For 9 crystals that contain sulfur, the band gap, effective hole mass and effective electron mass were calculated with PBE using SIESTA, and the results are given below. The calculations used crystal structures that had been relaxed beforehand with LDA. The mean atomic mass is taken from the formula, so it is not an output of the calculations.

| crystal | mean atomic mass (u) | band gap (eV) | hole mass (mₑ) | electron mass (mₑ) |
|---|---|---|---|---|
| K3NaS2 (Fd-3m) | 34.07 | 1.945 | 2.8 | 0.32 |
| Zn5CdHg2S8 (Pm) | 68.56 | 1.352 | 0.4 | 0.15 |
| ZnCd6S7 (I-4m2) | 68.88 | 1.507 | 0.3 | 0.15 |
| MgPbS2 (R3m) | 73.91 | 1.194 | 0.7 | 0.53 |
| Zn5Hg3S8 (Pm) | 74.07 | 1.117 | 0.4 | 0.13 |
| ZnPbS2 (R3m) | 84.17 | 0.582 | 0.6 | 0.46 |
| PbSnS2 (R3m) | 97.51 | 0.742 | 0.6 | 0.40 |
| NaAu3S2 (Fd-3m) | 113.00 | 0.400 | 0.6 | 0.14 |
| HgPbS2 (R3m) | 117.98 | 0.998 | 0.7 | 0.24 |

The largest band gap belongs to K3NaS2, at 1.945 eV, while NaAu3S2 has the smallest, at 0.400 eV. As a tendency, the mean atomic mass decreases as the band gap increases, so crystals with a larger band gap mostly show a lower mean atomic mass. Compared with ZnPbS2, HgPbS2 has a larger band gap (0.998 eV against 0.582 eV) but a higher mean atomic mass (117.98 u against 84.17 u), which runs against the trend.